Minimum direct gap and formation energy of crystals of space group Immm

This table holds calculated minimum direct gap and formation energy for 8 crystals of space group Immm. The method is HSE06, the program VASP. The mean atomic mass is not a calculated result but follows from the formula.

```
crystal    minimum direct gap (eV)  formation energy (eV/atom)  mean atomic mass (u)
SiGe2SnO8                     4.18                      -1.930                 35.00
Li9BiSb2                      1.19                      -0.695                 42.91
SrS2                          2.78                      -1.468                 50.58
Hf2SiSnO8                     3.82                      -2.889                 52.65
Sc2TeS2                       2.21                      -1.892                 56.33
MgCd2S3                       1.70                      -0.909                 57.55
MgSn2S3                       1.07                      -0.684                 59.65
Ba2SrS3                       3.38                      -2.286                 76.41
```

Formation energy and minimum direct gap tend to move in opposite directions, a higher formation energy mostly paired with a smaller minimum direct gap. Compare SiGe2SnO8 with Hf2SiSnO8: formation energy -1.930 eV/atom against -2.889 eV/atom, minimum direct gap 4.18 eV against 3.82 eV. The formation energy of SiGe2SnO8 is higher, and still its minimum direct gap is larger.